## The density and volume per atom of crystals of space group Fm-3m that contain carbon

We calculated the density and volume per atom of 9 crystals of space group Fm-3m that contain carbon. The calculations used PBE and were run in VASP 6.6.1. The formula alone gives the mean atomic mass. No calculation was needed for it.

| crystal | mean atomic mass (u) | density (g/cm³) | volume per atom (Å³) |
|---|---|---|---|
| B7C | 11.0 | 3.08 | 5.91 |
| B3C | 11.1 | 2.85 | 6.48 |
| Mg2AlCoC6N6 | 18.2 | 1.88 | 16.08 |
| TiC3 | 21.0 | 3.91 | 8.90 |
| Al3C | 23.2 | 2.69 | 14.33 |
| Sr2AlPtC6N6 | 34.6 | 2.92 | 19.66 |
| Cu3C | 50.7 | 7.91 | 10.63 |
| YTl2OsC6N6 | 52.8 | 4.09 | 21.44 |
| Ga3C | 55.3 | 5.88 | 15.62 |

The volume per atom is largest for YTl2OsC6N6 (21.44 Å³) and smallest for B7C (5.91 Å³). As a tendency, the volume per atom is larger in crystals whose mean atomic mass is higher.

Compare Cu3C with Mg2AlCoC6N6. The mean atomic mass is 50.7 u for Cu3C and 18.2 u for Mg2AlCoC6N6. The volume per atom is 10.63 Å³ for Cu3C and 16.08 Å³ for Mg2AlCoC6N6, so it is smaller for the crystal with the higher mean atomic mass. Ga3C and Sr2AlPtC6N6 also break the trend. Ga3C has the higher mean atomic mass (55.3 u against 34.6 u), but its volume per atom is smaller (15.62 Å³ against 19.66 Å³). Down the group, the volume per atom rises without a break: B3C 6.48 Å³, Al3C 14.33 Å³, Ga3C 15.62 Å³. Of the crystals in the table, 3 contain nitrogen. They average 19.06 Å³ in volume per atom. The remaining crystals average 10.31 Å³.